**Computed values for crystals of four elements: transverse speed of sound and shear modulus**

Below, 8 crystals of four elements are compared by their transverse speed of sound and shear modulus, each calculated with MACE-MPA-0 as implemented in MACE.

| crystal | structure | transverse speed of sound (km/s) | shear modulus (GPa) |
|---|---|---|---|
| Ti12Al3InN4 | Im-3m | 4.17 | 84 |
| Si6GeSn4C | Pc | 2.24 | 22 |
| Si5GeSn2C2 | Cm | 3.00 | 38 |
| Si2SnPbO8 | Pm | 3.87 | 98 |
| Na2TaNbO6 | Fm-3m | 4.29 | 99 |
| Al3Ga4As6P | I-4m2 | 2.88 | 36 |
| HfTaNb2C4 | Cmmm | 4.39 | 204 |
| Mg2SiSnP4 | I-4 | 3.17 | 29 |

Looking down the table, the crystals with a higher shear modulus mostly show a higher transverse speed of sound as well. Not every crystal follows this pattern. Compare Si5GeSn2C2 and Mg2SiSnP4, whose shear modulus values are 38 GPa and 29 GPa, respectively. Although the shear modulus of Si5GeSn2C2 is higher, its transverse speed of sound (3.00 km/s) is lower than that of Mg2SiSnP4 (3.17 km/s).

The mean transverse speed of sound is 3.07 km/s among the 4 crystals that contain silicon and 3.93 km/s among the rest. Among these crystals, HfTaNb2C4 has the highest transverse speed of sound at 4.39 km/s, while Si6GeSn4C has the lowest at 2.24 km/s.